**Crystals that contain tellurium: density of states near the Fermi level and Fermi velocity**

The following table gives density of states near the Fermi level and Fermi velocity for 12 crystals that contain tellurium, as calculated by FLEUR at the LDA level. Before the property calculations, each structure was relaxed with PBE.

| crystal | DOS within 0.2 eV of the Fermi level (states/eV per atom) | mean Fermi velocity (×10⁵ m/s) |
|---|---|---|
| GaHgTeSe (P4/mmm) | 0.431 | 8.0 |
| InCuTe2 (P4/mmm) | 0.516 | 6.9 |
| In2TeS (R-3m) | 0.516 | 6.8 |
| PdTe2 (CdI2 type) | 0.502 | 6.1 |
| BeTe (NiAs type) | 0.152 | 5.4 |
| MnCuTe2 (R-3m) | 0.476 | 5.4 |
| Pd2TeSe (P-6m2) | 0.550 | 5.0 |
| Zn2TeSe (Amm2) | 0.267 | 4.9 |
| CdTe (NiAs type) | 0.241 | 4.6 |
| Cd2TeSe (Amm2) | 0.203 | 4.1 |
| MnCuTe2 (P-3m1) | 0.665 | 3.9 |
| CrTe (NiAs type) | 1.332 | 2.6 |

In this table, Fermi velocity does not follow density of states near the Fermi level in any clear way. The highest density of states near the Fermi level in the table is that of CrTe (1.332 states/eV per atom), the lowest that of BeTe (0.152 states/eV per atom).